Table of elastic constant C11, elastic constant C12 and Poisson's ratio for crystals that contain zinc

This table holds 12 crystals that contain zinc. Its columns give the elastic constant C11, elastic constant C12 and Poisson's ratio. All values came from PBE calculations in SIESTA.

```json
[
  {"crystal": "TiZn", "structure": "CsCl type", "C11 (GPa)": 122.47, "C12 (GPa)": 114.93, "Poisson's ratio": 0.351},
  {"crystal": "ZnAlPd", "structure": "half-Heusler", "C11 (GPa)": 103.84, "C12 (GPa)": 96.08, "Poisson's ratio": 0.486},
  {"crystal": "MgZn2CdS4", "structure": "P3m1", "C11 (GPa)": 83.47, "C12 (GPa)": 44.34, "Poisson's ratio": 0.341},
  {"crystal": "ZnSiSb2", "structure": "R3m", "C11 (GPa)": 71.85, "C12 (GPa)": 46.93, "Poisson's ratio": 0.329},
  {"crystal": "MgZnO2", "structure": "P-6m2", "C11 (GPa)": 178.34, "C12 (GPa)": 133.17, "Poisson's ratio": 0.338},
  {"crystal": "VZn3", "structure": "Cu3Au type", "C11 (GPa)": 186.34, "C12 (GPa)": 92.85, "Poisson's ratio": 0.249},
  {"crystal": "ZnHgS2", "structure": "P3m1", "C11 (GPa)": 82.00, "C12 (GPa)": 44.74, "Poisson's ratio": 0.340},
  {"crystal": "Zn3Mo", "structure": "Cu3Au type", "C11 (GPa)": 244.86, "C12 (GPa)": 113.35, "Poisson's ratio": 0.256},
  {"crystal": "ZnTe", "structure": "wurtzite", "C11 (GPa)": 81.31, "C12 (GPa)": 36.86, "Poisson's ratio": 0.307},
  {"crystal": "Zn2Pt", "structure": "antifluorite", "C11 (GPa)": 132.74, "C12 (GPa)": 108.58, "Poisson's ratio": 0.428},
  {"crystal": "MgZn2CdO4", "structure": "P3m1", "C11 (GPa)": 167.77, "C12 (GPa)": 102.57, "Poisson's ratio": 0.371},
  {"crystal": "ZnCdO2", "structure": "R3m", "C11 (GPa)": 158.59, "C12 (GPa)": 97.77, "Poisson's ratio": 0.402}
]
```

The Poisson's ratio was highest for ZnAlPd (0.486) and lowest for VZn3 (0.249). No clear pattern connected Poisson's ratio with elastic constant C12 among these crystals. MgZnO2 and ZnHgS2 had nearly the same Poisson's ratio, 0.338 and 0.340. Their elastic constant C12 differed clearly: 133.17 GPa against 44.74 GPa.